## Table of band gap, volume per atom and density for crystals of space group Fd-3m that contain nitrogen

For 7 crystals of space group Fd-3m that contain nitrogen, the table gives the band gap, volume per atom and density as calculated in the unnamed code at the PBE level. The column for mean atomic mass comes from the formula, not from the calculations.

| crystal | band gap (eV) | volume per atom (Å³) | density (g/cm³) | mean atomic mass (u) |
|---|---|---|---|---|
| Si3N4 | 3.34 | 8.439 | 3.94 | 20.04 |
| ScInN2 | 1.56 | 12.258 | 6.36 | 46.95 |
| TiNbN2 | 0.00 | 10.194 | 6.87 | 42.20 |
| Fe3Mo3N | 0.00 | 11.901 | 9.36 | 67.06 |
| Hf3N4 | 0.92 | 13.409 | 10.46 | 84.50 |
| Zr3N4 | 0.61 | 13.730 | 5.70 | 47.10 |
| Ge3N4 | 1.87 | 10.261 | 6.33 | 39.13 |

Of all entries, Zr3N4 has the largest volume per atom (13.730 Å³) and Si3N4 the smallest volume per atom (8.439 Å³). There is a tendency for the mean atomic mass to be higher when the volume per atom is larger. ScInN2 and Fe3Mo3N run counter to this tendency. The volume per atom of ScInN2 (12.258 Å³) exceeds that of Fe3Mo3N (11.901 Å³), whereas the mean atomic mass of ScInN2 (46.95 u) is lower than that of Fe3Mo3N (67.06 u).